Calculations with the unnamed plane-wave code at the r2SCAN+D4 level furnish the Debye temperature, elastic constant C44 and elastic constant C33 of the 7 crystals that contain sulfur collected in the following table.

| crystal | structure | elastic Debye temperature (K) | C44 (GPa) | C33 (GPa) |
|---|---|---|---|---|
| K3SI | R3 | 152 | 8.3 | 16 |
| Ag3SI | R3 | 155 | 9.1 | 65 |
| MgHg3S4 | P3m1 | 180 | 13.0 | 94 |
| Li3SI | R3 | 294 | 16.9 | 51 |
| NaInS2 | R-3m | 350 | 30.8 | 81 |
| AlGaS3 | R3c | 464 | 38.1 | 187 |
| CsS2O6 | R-3m | 649 | 82.5 | 280 |

The extremes of Debye temperature are found in CsS2O6 (649 K) and K3SI (152 K). The order by Debye temperature and the order by elastic constant C44 coincide completely in this table. Those crystals that contain iodine, 3 in number, average 200 K in Debye temperature, whereas the rest average 411 K.